The values in this table come from HSE06@PBE calculations in GPAW and cover the minimum direct gaps of 18 crystals of space group F-43m. A relaxation with PBEsol precedes these calculations and supplies the crystal structures. Unlike the other columns, the mean atomic mass requires no calculation beyond the formula.

```
crystal     mean atomic mass (u)  minimum direct gap (eV)
RbTlPtI6                  138.48                    0.855
RbNaPtI6                  118.33                    0.901
InAlSb2                    96.33                    1.157
MgZnAl4Te8                 87.03                    1.399
CsNaGeCl6                  49.03                    2.798
Rb8GeSnS8                  62.86                    3.161
BaNaZrBiO6                 55.65                    3.195
KBaNbPbO6                  57.25                    3.210
Be4TeO7                    22.97                    3.295
MgGa4CdO8                  38.83                    3.883
BaSrMgTeO6                 47.28                    4.034
KBaZrNbO6                  45.66                    4.219
CaSeO4                     30.51                    4.402
CaHfSnPbO6                 64.05                    4.950
MgAl4CdO8                  26.62                    5.291
SrCaHfSnO6                 52.09                    5.624
HfSiO4                     45.10                    6.418
ZrSiO4                     30.55                    6.480
```

Crystals with a higher mean atomic mass mostly have a smaller minimum direct gap. The tendency does not hold between SrCaHfSnO6 and Be4TeO7: the mean atomic mass is 52.09 u for SrCaHfSnO6 and 22.97 u for Be4TeO7, but the minimum direct gap is 5.624 eV for SrCaHfSnO6 and 3.295 eV for Be4TeO7, so SrCaHfSnO6 has the larger minimum direct gap.